### Volume per atom and density of states near the Fermi level of crystals of three elements, calculated values

The table below gives the volume per atom and density of states near the Fermi level of 7 crystals of three elements, as calculated with PBEsol in VASP 6.6.1.

```
crystal    structure  volume per atom (Å³)  DOS within 0.2 eV of the Fermi level (states/eV per atom)
VMoO5           I4mm                  16.3                                                       0.29
Pr2NiO4       I4/mmm                  12.5                                                       1.98
YFeSi         P4/nmm                  17.1                                                       0.90
Mn3Pt2Mo3      P-6m2                  13.5                                                       0.97
AlNi6Pt       P4/mmm                  11.3                                                       1.42
AuRhBi4         I422                  24.1                                                       0.53
Ga2SbP3        I-4m2                  23.0                                                       0.44
```

Of the crystals in the table, AuRhBi4 has the largest volume per atom, at 24.1 Å³, and AlNi6Pt the smallest, at 11.3 Å³. In general, a higher density of states near the Fermi level is accompanied by a smaller volume per atom, though the relation is not strict. The tendency does not hold for AuRhBi4 and VMoO5. With a density of states near the Fermi level of 0.53 states/eV per atom, AuRhBi4 lies above VMoO5 at 0.29 states/eV per atom, yet the volume per atom of AuRhBi4 is larger, with 24.1 Å³ against 16.3 Å³.